Data set: density, effective electron mass, extinction coefficient at 193 nm and volume per atom of crystals that contain tellurium

For each of 6 crystals that contain tellurium, the file records the density, effective electron mass, extinction coefficient at 193 nm and volume per atom as calculated with PBEsol using GPAW.

\begin{tabular}{lrrrr}
\hline
crystal & density (g/cm³) & electron mass (mₑ) & extinction coefficient at 193 nm & volume per atom (Å³) \\
\hline
AlGaTeSeS (Cc) & 4.2 & 0.361 & 2.082 & 26.6 \\
Ga2TeS2 (I4\_1md) & 4.3 & 0.371 & 2.001 & 25.4 \\
AlGaTeS2 (Imm2) & 3.8 & 0.344 & 1.996 & 25.2 \\
Al2TeS2 (I4\_1md) & 3.3 & 0.366 & 2.035 & 24.9 \\
CuTeCN (P6\_3mc) & 4.0 & 0.649 & 1.407 & 22.7 \\
TeO2 (P4\_12\_12) & 6.1 & 0.885 & 1.459 & 14.4 \\
\hline
\end{tabular}

At 2.082, the extinction coefficient at 193 nm of AlGaTeSeS is the highest in the table, whereas that of CuTeCN, at 1.407, is the lowest. Crystals with a higher extinction coefficient at 193 nm generally also have a larger volume per atom, although the pattern is not without exceptions.

The trend does not hold for Al2TeS2 and Ga2TeS2. Although Al2TeS2 has the higher extinction coefficient at 193 nm of the two (2.035 versus 2.001), its volume per atom of 24.9 Å³ is smaller than that of Ga2TeS2 (25.4 Å³). Averaged over the 3 entries that contain aluminium, the extinction coefficient at 193 nm is 2.038, compared with 1.622 for the rest.